The following 10 crystals that contain boron were calculated with PBE. The program was GPAW. The table shows their effective hole mass and minimum direct gap. The mean atomic mass in the table was not computed. It is fixed by the chemical formula.

```
crystal	mean atomic mass (u)	hole mass (mₑ)	minimum direct gap (eV)
HfB2O5 (P2_1/c)	35.01	3.7	4.601
Y2In3BP6 (Cm)	59.91	0.4	0.313
LuBO3 (R-3c)	46.76	1.3	5.367
Al4InBN6 (P3m1)	26.47	0.8	1.271
B6Sb (R-3m)	26.66	0.5	2.412
AgBS2 (I-42d)	45.70	0.8	2.226
InBN2 (R-3m)	38.41	0.5	0.651
B3BiO6 (C2)	33.74	1.7	4.273
InB3N4 (P-6m2)	25.41	0.3	0.412
Al4B3P7 (Cm)	25.51	0.4	0.905
```

Of all entries, LuBO3 has the largest minimum direct gap (5.367 eV). At the other end stands Y2In3BP6, with 0.313 eV. The minimum direct gap and the effective hole mass tend to rise together. Where the minimum direct gap is larger, the effective hole mass is mostly larger too. B6Sb is an exception. Its minimum direct gap is larger than that of Al4InBN6 (2.412 eV against 1.271 eV). Yet its effective hole mass, 0.5 mₑ, is smaller than that of Al4InBN6, 0.8 mₑ. Consider the 3 crystals that contain oxygen. Their mean minimum direct gap is 4.747 eV. The remaining crystals average 1.170 eV.